**Results for crystals that contain oxygen: band gaps**

Using Quantum ESPRESSO 7.5 with rSCAN, I calculated the band gaps of 11 crystals that contain oxygen, as listed below. All structures had been relaxed with r2SCAN first, and the calculations here were done on those. The mean atomic mass was not a result of the calculations but followed from the formula.

| crystal | structure | mean atomic mass (u) | band gap (eV) |
|---|---|---|---|
| TiSi2O6 | C2 | 22.23 | 4.91 |
| NbVO5 | P2/m | 31.98 | 1.43 |
| SrTiO3 | cubic perovskite | 36.70 | 2.36 |
| TaNbV2O10 | Pm | 38.27 | 1.39 |
| CdTiO3 | Pmc2_1 | 41.65 | 2.85 |
| YTi2AuO6 | Pmn2_1 | 47.76 | 1.55 |
| Sr2HfTiO6 | Amm2 | 49.76 | 3.04 |
| NaTaO3 | R-3 | 50.39 | 4.82 |
| Ba2ZrTiO6 | Fm-3m | 50.97 | 2.90 |
| BaSrZnWO6 | F-43m | 57.02 | 3.06 |
| HfWO5 | C2/m | 63.19 | 1.94 |

There was no clear trend between the band gap and the mean atomic mass in this set. A close pair in band gap was TiSi2O6 and NaTaO3, at 4.91 eV and 4.82 eV. Their mean atomic mass was not close at all: 22.23 u and 50.39 u.